## Crystals that contain sulfur, calculated effective electron mass, effective hole mass and density

For 10 crystals that contain sulfur, we calculated the effective electron mass, effective hole mass and density with PBEsol, using the unnamed code. The results are collected in the table below.

\begin{tabular}{lrrrr}
\hline
crystal & structure & electron mass (mₑ) & hole mass (mₑ) & density (g/cm³) \\
\hline
AgHgAsS3 & Cc & 0.6 & 0.8 & 6.192 \\
Zn10TeSe3S6 & P1 & 0.1 & 0.3 & 4.813 \\
Ga2CuPSeS & C222\_1 & 0.1 & 0.2 & 4.794 \\
Cu2S & Pn-3m & 0.2 & 0.5 & 4.570 \\
MgCdTeS & Pmm2 & 0.2 & 0.4 & 4.353 \\
GaAgSnS4 & I-4 & 0.2 & 0.4 & 4.325 \\
Mg4TeSe2S & P2/m & 0.3 & 0.3 & 4.112 \\
Ta3VS10 & Pm & 1.6 & 1.5 & 4.107 \\
Mg3ZnCd2Se3S3 & P31m & 0.1 & 0.3 & 3.961 \\
Mg3Zn3SeS5 & P3m1 & 0.2 & 0.4 & 3.289 \\
\hline
\end{tabular}

Sorting by the effective electron mass does not put the density in any recognisable order here. For the 4 entries that contain magnesium, the density averages 3.929 g/cm³. The remaining entries average 4.800 g/cm³. At the top of the range in density sits AgHgAsS3 with 6.192 g/cm³, and at the bottom Mg3Zn3SeS5 with 3.289 g/cm³.